Formation energy, volume per atom and effective electron mass of crystals that contain silver

Here we list formation energy, volume per atom and effective electron mass for 11 crystals that contain silver. The calculations used PBEsol and were run in VASP.

| crystal | formation energy (eV/atom) | volume per atom (Å³) | electron mass (mₑ) |
|---|---|---|---|
| Ag5PS4 (Cmc2_1) | −0.0828 | 19.390 | 0.25 |
| GaAgTeS (I2_12_12_1) | −0.3366 | 24.967 | 0.08 |
| LiAg3S2 (Ibam) | −0.3641 | 20.683 | 0.30 |
| K4AgAuP2 (Cm) | −0.4083 | 27.250 | 0.29 |
| Ag2SnBr4Cl2 (I4/mmm) | −0.4197 | 25.815 | 0.26 |
| AlAgTeS (C2) | −0.4806 | 24.744 | 0.17 |
| GaCd2AgSe2S2 (Fmm2) | −0.5211 | 24.453 | 0.08 |
| K2Ag2SiGeO6 (C2) | −1.5898 | 14.655 | 0.39 |
| Cs2YAgCl6 (P4/mmm) | −1.8551 | 30.826 | 0.70 |
| Y2AgAuO4 (P-6m2) | −2.3264 | 16.149 | 0.75 |
| ScHf2AgO6 (I-42m) | −2.9070 | 12.149 | 0.42 |

The formation energy is highest for Ag5PS4 and lowest for ScHf2AgO6. The values are −0.0828 eV/atom and −2.9070 eV/atom. As a rule of thumb, a larger effective electron mass comes with a lower formation energy in this table. Some crystals do not follow it. Compare LiAg3S2 and GaCd2AgSe2S2. LiAg3S2 has the larger effective electron mass, 0.30 mₑ against 0.08 mₑ. But its formation energy is higher, −0.3641 eV/atom against −0.5211 eV/atom. This also happens for K4AgAuP2 and AlAgTeS. K4AgAuP2 has a larger effective electron mass than AlAgTeS (0.29 mₑ vs. 0.17 mₑ). Its formation energy is still higher than that of AlAgTeS (−0.4083 eV/atom vs. −0.4806 eV/atom). For the 3 crystals that contain oxygen, the formation energy averages −2.2744 eV/atom. For the remaining crystals it averages −0.5585 eV/atom. The calculations cannot tell whether each crystal can be made. Some of them are known only from calculations.